We start with a table of 11 crystals with the rock-salt structure. Its columns show the heat capacity at 300 K, bulk modulus, lattice parameter a and Debye temperature, each calculated with UPET 0.3.1 at the PET-OMAD-S level.

\begin{tabular}{lrrrr}
\hline
crystal & isobaric heat capacity at 300 K (J/(K·mol of atoms)) & bulk modulus (GPa) & a (Å) & elastic Debye temperature (K) \\
\hline
NbC & 19.34 & 265 & 4.452 & 613.87 \\
LiBr & 24.99 & 30 & 5.411 & 278.98 \\
KCl & 25.75 & 18 & 6.242 & 232.89 \\
NaBr & 25.79 & 21 & 5.934 & 216.18 \\
SrTe & 24.85 & 32 & 6.607 & 202.64 \\
KBr & 26.09 & 15 & 6.549 & 169.06 \\
RbBr & 26.33 & 12 & 6.845 & 136.30 \\
CsCl & 26.49 & 15 & 6.889 & 133.82 \\
CsBr & 26.19 & 12 & 7.188 & 111.39 \\
RbI & 26.48 & 11 & 7.295 & 106.64 \\
TlI & 26.52 & 17 & 6.872 & 92.26 \\
\hline
\end{tabular}

The bulk modulus ranges from 11 GPa for RbI up to 265 GPa for NbC. There is a tendency here: the higher the bulk modulus, the smaller the lattice parameter a. It does not hold for every pair. Compare SrTe with KCl. Although SrTe has the higher bulk modulus of the two (32 GPa and 18 GPa), its lattice parameter a of 6.607 Å is larger than the 6.242 Å of KCl. The same thing happens with CsCl and RbBr. Although CsCl has a higher bulk modulus than RbBr (15 GPa versus 12 GPa), its lattice parameter a is larger (6.889 Å versus 6.845 Å).